## Computed values for sheets that contain tellurium: ionisation energy, band gap and electron affinity

This table lists the ionisation energy, band gap and electron affinity of 6 sheets that contain tellurium. All values were calculated with HSE06 in the unnamed plane-wave code. A note on structures. These were relaxed with r2SCAN before the calculations here.

| crystal | ionisation energy (eV) | band gap (eV) | electron affinity (eV) |
|---|---|---|---|
| YTe2I2 | 6.11 | 1.7 | 4.41 |
| Bi2Te3 | 5.80 | 1.4 | 4.39 |
| Sb2Te3 | 5.27 | 1.0 | 4.23 |
| ZrTe2I2 | 5.84 | 1.7 | 4.10 |
| HfTe2I2 | 5.77 | 1.9 | 3.92 |
| ThTe2I2 | 5.99 | 2.2 | 3.75 |

In this set, ThTe2I2 has the largest band gap: 2.2 eV. Sb2Te3 lies at the other end, with 1.0 eV. Now compare band gap and electron affinity. Crystals with a larger band gap mostly have a smaller electron affinity. This is a tendency, not a strict rule. Not every pair follows the trend. For YTe2I2 the band gap is 1.7 eV and the electron affinity is 4.41 eV. For Sb2Te3 they are 1.0 eV and 4.23 eV. So YTe2I2 has the larger band gap, but its electron affinity is larger.